The table lists elastic constant C11, mean nearest-neighbour distance, longitudinal speed of sound and elastic constant C13 for 7 crystals of space group P3m1, all calculated with CHGNet 0.3.0 in the chgnet package.

```
crystal	C11 (GPa)	mean nearest-neighbour distance (Å)	longitudinal speed of sound (km/s)	C13 (GPa)
InAlSb2	32.9	2.748	2.6	29.03
Cd5CoO6	119.5	2.162	4.4	69.98
MgCd2O3	111.1	2.111	4.5	71.59
Si2Ge	85.5	2.393	4.8	48.86
MgCdCo4O6	122.7	2.006	4.9	81.85
MgCoO2	132.2	1.996	5.8	71.95
ZrHfGeO6	317.0	2.125	6.6	219.62
```

InAlSb2 has the largest mean nearest-neighbour distance of the set, 2.748 Å, while the smallest mean nearest-neighbour distance is that of MgCoO2, 1.996 Å. On the whole, elastic constant C13 and mean nearest-neighbour distance move in opposite directions. Where the elastic constant C13 is higher, the mean nearest-neighbour distance is mostly smaller. Not every pair follows the tendency. The elastic constant C13 of ZrHfGeO6 is higher than that of MgCoO2 (219.62 GPa versus 71.95 GPa), while its mean nearest-neighbour distance of 2.125 Å is larger than the 1.996 Å of MgCoO2.